Volume per atom and density of crystals of two elements

Calculations with LDA in ABINIT give the volume per atom and density of the 9 crystals of two elements listed in the table below.

| crystal | volume per atom (Å³) | density (g/cm³) |
|---|---|---|
| CaCl2 (Pnnm) | 25.77 | 2.4 |
| ScF3 (ReO3 type) | 15.65 | 2.7 |
| ZrS3 (P2_1/m) | 19.65 | 4.0 |
| ZrS2 (CdI2 type) | 21.13 | 4.1 |
| TiSi2 (Cmcm) | 13.63 | 4.2 |
| CuS (zinc blende) | 16.29 | 4.9 |
| TiNb (Cmmm) | 16.43 | 7.1 |
| HfC (NiAs type) | 11.93 | 13.3 |
| HfN (rock salt) | 11.00 | 14.5 |

On the whole, the volume per atom is smaller where the density is higher. This is a tendency, not a strict law. ZrS2 is an exception: its density is higher than that of ScF3 (4.1 g/cm³ against 2.7 g/cm³), yet its volume per atom is larger, 21.13 Å³ against 15.65 Å³. One might expect ZrS2, with its larger volume per atom, to be the less dense crystal. It is the denser one because its mean atomic mass is 51.8 u, against 25.5 u for ScF3, and density is this mass divided by the volume per atom. Of all the crystals in the table, HfN has the highest density, 14.5 g/cm³, and CaCl2 the lowest, 2.4 g/cm³.